**Mean nearest-neighbour distance, work function and surface energy of films with (100) faces**

The table lists the mean nearest-neighbour distance, work function and surface energy of 15 films with (100) faces. We calculate all values with PBEsol in the unnamed code.

\begin{tabular}{lrrrrr}
\hline
crystal & crystal structure & film & mean nearest-neighbour distance (Å) & work function (eV) & surface energy (J/m²) \\
\hline
La3Pb7(100) & Cmmm & 7.1 Å & 3.315 & 3.71 & 0.8 \\
La2SbTe3(100) & P4/nmm & 6.6 Å & 3.108 & 4.08 & 0.9 \\
BaSrCa2Sb2O(100) & I4mm & 7.2 Å & 2.742 & 3.19 & 0.9 \\
NbSiAs(100) & P4/nmm & 5.2 Å & 2.567 & 4.59 & 2.2 \\
LaRu2As2(100) & I4/mmm & 4.2 Å & 2.511 & 3.81 & 1.4 \\
Al2NiPt(100) & I4/mmm & 6.2 Å & 2.504 & 4.87 & 1.5 \\
KNi2Se2(100) & I4/mmm & 7.7 Å & 2.496 & 3.83 & 0.4 \\
CoRh(100) & C2/m & 12.5 Å & 2.493 & 5.18 & 2.4 \\
InNiPdSb(100) & Pmn2\_1 & 3.6 Å & 2.466 & 4.32 & 1.0 \\
FeCoNi(100) & I4mm & 3.7 Å & 2.321 & 4.44 & 2.8 \\
CoNi2Si6(100) & Immm & 7.6 Å & 2.303 & 4.97 & 1.6 \\
CaCo2P2(100) & I4/mmm & 7.6 Å & 2.262 & 4.15 & 1.5 \\
TaNb3N4(100) & Imm2 & 4.4 Å & 2.025 & 4.08 & 2.8 \\
YAl2N3(100) & P2\_1/m & 5.6 Å & 1.964 & 3.00 & 3.0 \\
NbWO4(100) & Cmmm & 10.5 Å & 1.955 & 4.63 & 1.6 \\
\hline
\end{tabular}

- La3Pb7(100) has the largest mean nearest-neighbour distance in the table (3.315 Å), and NbWO4(100) has the smallest mean nearest-neighbour distance (1.955 Å).
- The mean nearest-neighbour distance and the surface energy mostly move in opposite directions: a larger mean nearest-neighbour distance usually comes with a lower surface energy.
- NbSiAs(100) does not follow this trend. Its mean nearest-neighbour distance is larger than that of InNiPdSb(100) (2.567 Å against 2.466 Å), but its surface energy is higher (2.2 J/m² against 1.0 J/m²).
- With a mean nearest-neighbour distance of 1.964 Å for YAl2N3(100) and 1.955 Å for NbWO4(100), the two crystals are almost equal in this respect, yet the surface energy is 3.0 J/m² for YAl2N3(100) and 1.6 J/m² for NbWO4(100).